Crystals of space group P4/mmm that contain oxygen, calculated minimum direct gap and density

Calculations with PBEsol in VASP gave the minimum direct gap and density shown here. The set covers 8 crystals of space group P4/mmm that contain oxygen.

| crystal | minimum direct gap (eV) | density (g/cm³) |
|---|---|---|
| CsLiNb2O6 | 1.5 | 5.42 |
| Ba2LiInO4 | 1.9 | 5.39 |
| LuPb2SbO6 | 0.3 | 9.45 |
| Ca2HfTiO6 | 2.0 | 5.37 |
| Cs2SrV4O12 | 2.6 | 3.57 |
| ScNbSn2O6 | 1.0 | 5.97 |
| LaTa2TlO7 | 2.3 | 8.18 |
| CaZrAl2O6 | 2.4 | 4.80 |

In most cases, where the density is higher, the minimum direct gap is smaller. The trend fails for LaTa2TlO7 against CsLiNb2O6. Density: 8.18 g/cm³ and 5.42 g/cm³. Minimum direct gap: 2.3 eV and 1.5 eV. The minimum direct gap of LaTa2TlO7 is larger despite the higher density.